### Crystals that contain scandium: volume per atom and formation energy

For 11 crystals that contain scandium we have calculated the volume per atom and formation energy with rev-vdW-DF2, using VASP, and the results are collected in the following table. Unlike the other columns, the mean atomic mass is not calculated but follows from the formula alone.

| crystal | volume per atom (Å³) | formation energy (eV/atom) | mean atomic mass (u) |
|---|---|---|---|
| ScInAsI (P-6m2) | 32.2 | -0.669 | 90.40 |
| ScGe2BiSb2Te8 (R3m) | 31.3 | -0.314 | 118.82 |
| ScGeSbTe4 (Cm) | 30.6 | -0.484 | 107.11 |
| Sc6Te7Se2 (C2/m) | 28.6 | -1.300 | 88.06 |
| ScGeSbTe3Se (Pm) | 28.5 | -0.556 | 100.16 |
| Sc2GeTe2S2 (R3m) | 26.3 | -0.548 | 68.84 |
| Sc2TeSe2 (R-3m) | 26.2 | -1.511 | 75.09 |
| ScGe2BiS5 (R3m) | 22.6 | -0.815 | 62.17 |
| Sc2GaCu (P4/mmm) | 17.8 | -0.470 | 55.80 |
| Sc2CdSnO6 (P-3m1) | 13.1 | -2.483 | 41.70 |
| ScBN2 (R3m) | 10.0 | -0.808 | 20.95 |

A higher mean atomic mass mostly goes together with a larger volume per atom in this table, although some crystals depart from this. Compare ScGeSbTe4 with ScInAsI. The mean atomic mass is 107.11 u for ScGeSbTe4 and 90.40 u for ScInAsI, so that of ScGeSbTe4 is higher. Even so, the volume per atom of ScGeSbTe4, 30.6 Å³, is smaller than that of ScInAsI, 32.2 Å³. The 6 crystals that contain tellurium have a mean volume per atom of 28.6 Å³, the others one of 19.1 Å³. Of all the crystals in the table, ScInAsI has the largest volume per atom, 32.2 Å³, and ScBN2 the smallest, 10.0 Å³.